## Calculated values of elastic constant C11 and volume per atom for crystals that contain lithium

Calculations with MACE-MPA-0+D3(BJ) in MACE 0.3.16 supply the elastic constant C11 and volume per atom of 12 crystals that contain lithium, and the table collects the results.

```
crystal      structure  C11 (GPa)  volume per atom (Å³)
Li3NbTe3Se         R3m       25.7                31.641
NaLiTe          P4/nmm       60.2                23.409
NaLiTaNbSe6         R3       63.6                22.552
LiCl          wurtzite       37.5                20.173
Li3SbO4          P-43m       51.7                19.029
RbLiTa2O6        Fm-3m      407.3                12.777
Li7Au2N3          R-3m      141.7                11.214
Li2Mg2CO           R3m      189.4                10.932
Li2HfTeO6           R3      232.3                10.767
Li2PdH4         I4/mmm      102.2                 8.960
Li2MgO2          P-3m1      236.7                 8.529
LiCoO2            R-3m      332.4                 8.266
```

On the whole, the elastic constant C11 and the volume per atom move in opposite directions: where the elastic constant C11 is higher, the volume per atom is mostly smaller, with some exceptions. RbLiTa2O6 and Li2PdH4 run against this tendency. RbLiTa2O6 has the higher elastic constant C11 (407.3 GPa against 102.2 GPa), while its volume per atom of 12.777 Å³ is larger than the 8.960 Å³ of Li2PdH4.